Below are 10 crystals of space group Pm-3m with their density, maximum atomic spin moment and mean nearest-neighbour distance. Every value comes from a PBE calculation in VASP.

```
crystal      density (g/cm³)  max. spin moment of an atom (μB)  mean nearest-neighbour distance (Å)
Mn3In4Ni8Re              9.5                             3.620                               2.6068
Mn3InN                   8.4                             1.225                               2.0994
Fe9Co7                   8.3                             2.762                               2.4623
Gd3InC                   8.1                             6.816                               2.6960
Mn3GaN                   7.7                             1.032                               2.0425
GaFe3N                   7.6                             1.816                               2.0534
Fe4N                     7.2                             2.952                               2.0533
FeNi3O4                  6.4                             3.817                               2.1260
Mn3AlN                   6.4                             0.997                               2.0399
Gd3AlGe                  5.8                             6.817                               2.9544
```

Crystals with a larger mean nearest-neighbour distance mostly have a larger maximum atomic spin moment as well. Compare Mn3InN with Fe4N: a larger mean nearest-neighbour distance for Mn3InN (2.0994 Å against 2.0533 Å) comes with a smaller maximum atomic spin moment (1.225 μB against 2.952 μB). A mean maximum atomic spin moment of 1.604 μB holds for the 5 crystals that contain nitrogen, against 4.766 μB for the rest. Nearly the same mean nearest-neighbour distance does not mean the same maximum atomic spin moment, as Mn3InN (2.0994 Å, 1.225 μB) and FeNi3O4 (2.1260 Å, 3.817 μB) show. The series Mn3AlN 0.997 μB, Mn3GaN 1.032 μB, Mn3InN 1.225 μB replaces one element by the next one down its group. The maximum atomic spin moment increases at every step.